This record gives calculated effective electron mass, minimum direct gap and lattice parameter a for 10 crystals with the cubic perovskite structure. The calculations were run in GPAW with WC.

```
crystal,electron mass (mₑ),minimum direct gap (eV),a (Å)
MgTiO3,0.317,2.30,3.808
LuGaO3,0.485,3.75,3.816
YGaO3,0.493,3.37,3.829
CaTiO3,0.535,2.34,3.849
LaGaO3,0.591,3.54,3.897
KNbO3,0.378,2.17,3.980
CaSnO3,0.224,2.79,4.015
RbNbO3,0.378,1.95,4.022
KZnF3,0.440,5.52,4.051
CaZrO3,0.504,3.58,4.091
```

The lattice parameter a was largest for CaZrO3 (4.091 Å) and smallest for MgTiO3 (3.808 Å). No clear relation between the minimum direct gap and the lattice parameter a was found in this table. A mean lattice parameter a of 3.847 Å was found for the 3 crystals that contain gallium, compared with 3.974 Å for the remainder.